# Table of mean nearest-neighbour distance and work function for films with (100) faces

Using VASP 6.6.1 with PBE, the mean nearest-neighbour distance and work function were computed for 14 films with (100) faces. The table below summarises the results.

```
crystal           crystal structure                     film  mean nearest-neighbour distance (Å)  work function (eV)
Y3Sc5In2N10(100)                  –   8 Å, In at the surface                                 2.18                4.44
Pd4S(100)                   P-42_1c                    5.2 Å                                 2.29                5.07
CoNiSi4(100)                   C2/m                   18.6 Å                                 2.30                4.91
BaNi2P2(100)                 I4/mmm                    4.0 Å                                 2.35                4.50
NiRuSi2(100)                   P2_1                   13.8 Å                                 2.38                4.36
PtGe2(100)                        –  12 Å, Ge at the surface                                 2.48                4.73
ScTi2Ni3(100)                     –   8 Å, Sc at the surface                                 2.51                2.65
TiMo(100)                      Cmmm                    7.9 Å                                 2.60                3.63
RuSb2(100)                     Pnnm                   15.0 Å                                 2.61                4.54
Al4RuMo(100)                   Cmmm                    9.1 Å                                 2.62                4.34
NbMo(100)                      Cmmm                   11.3 Å                                 2.71                3.73
YTiSi(100)                   P4/nmm                    6.1 Å                                 2.72                3.52
Mg4ZnPd(100)                   C2/m                   15.1 Å                                 2.77                3.25
Na2Au3(100)                       –   7 Å, Au at the surface                                 2.83                3.99
```

The largest mean nearest-neighbour distance in the table was that of Na2Au3(100) (2.83 Å), and the smallest was that of Y3Sc5In2N10(100) (2.18 Å). On the whole, where the mean nearest-neighbour distance was larger, the work function was smaller. Compared with ScTi2Ni3(100), Na2Au3(100) had a larger mean nearest-neighbour distance, 2.83 Å against 2.51 Å, and yet a larger work function, 3.99 eV against 2.65 eV, contrary to the tendency. Another such case was found for PtGe2(100) and Y3Sc5In2N10(100). Of the two, PtGe2(100) had the larger mean nearest-neighbour distance, at 2.48 Å compared with 2.18 Å for Y3Sc5In2N10(100), but its work function was larger, at 4.73 eV against 4.44 eV.